## Crystals that contain bismuth: formation energy and minimum optical phonon frequency

For 8 crystals that contain bismuth, the formation energy and minimum optical phonon frequency given here were computed with PET-MAD-S 1.6, using UPET 0.3.1.

```
crystal	structure	formation energy (eV/atom)	min. optical phonon at Γ (cm⁻¹)
La2BiClF2	P4mm	-2.9602	52.0
Zr5Bi4	P6_3/mcm	-0.4154	44.7
Li2PbBiP	P4mm	-0.2133	34.6
In5BiSb3P	R3m	-0.1929	25.5
LiTl2Bi	Heusler	-0.0874	-37.7
BiSbSe4	P-6m2	-0.0068	-40.3
Ag2HgBi	F-43m	0.2072	39.8
Mg3BiH3	Pm-3m	0.3457	-502.1
```

Of the crystals in the table, Mg3BiH3 has the highest formation energy, at 0.3457 eV/atom, and La2BiClF2 has the lowest, at -2.9602 eV/atom. On the whole, the minimum optical phonon frequency runs against the formation energy. Where the formation energy is higher, the minimum optical phonon frequency is usually lower. Compare Ag2HgBi with In5BiSb3P. The former has the higher formation energy, 0.2072 eV/atom against -0.1929 eV/atom, but its minimum optical phonon frequency is higher, 39.8 cm⁻¹ against 25.5 cm⁻¹. Where the table gives a negative phonon frequency, that frequency is in fact imaginary, so the crystal is not stable in the structure shown.